# Calculated density, bulk modulus, shear modulus and transverse speed of sound for crystals of space group I4/mmm

The table below gives density, bulk modulus, shear modulus and transverse speed of sound for 6 crystals of space group I4/mmm, all calculated with r2SCAN+rVV10 using VASP.

```
crystal      density (g/cm³)  bulk modulus (GPa)  shear modulus (GPa)  transverse speed of sound (km/s)
CrSi2                   5.17              220.20               193.22                              6.11
Ba2ScGaO4F2             6.03              137.04                80.51                              3.65
Al2Ru                   6.28              187.39               139.47                              4.71
Zr2Pd                   8.06              133.65                52.72                              2.56
PdBi2                  11.74               60.45                16.45                              1.18
Hf2Pd                  13.49              149.57                60.58                              2.12
```

Density ranges from 5.17 g/cm³ for CrSi2 up to 13.49 g/cm³ for Hf2Pd. As a rule, the higher the density, the lower the transverse speed of sound, although the trend is not strict. One exception is Al2Ru: its density is higher than that of Ba2ScGaO4F2 (6.28 g/cm³ against 6.03 g/cm³), yet its transverse speed of sound is higher (4.71 km/s against 3.65 km/s). For the crystals that contain palladium, 3 in all, the density averages 11.10 g/cm³. For the remaining ones it averages 5.83 g/cm³.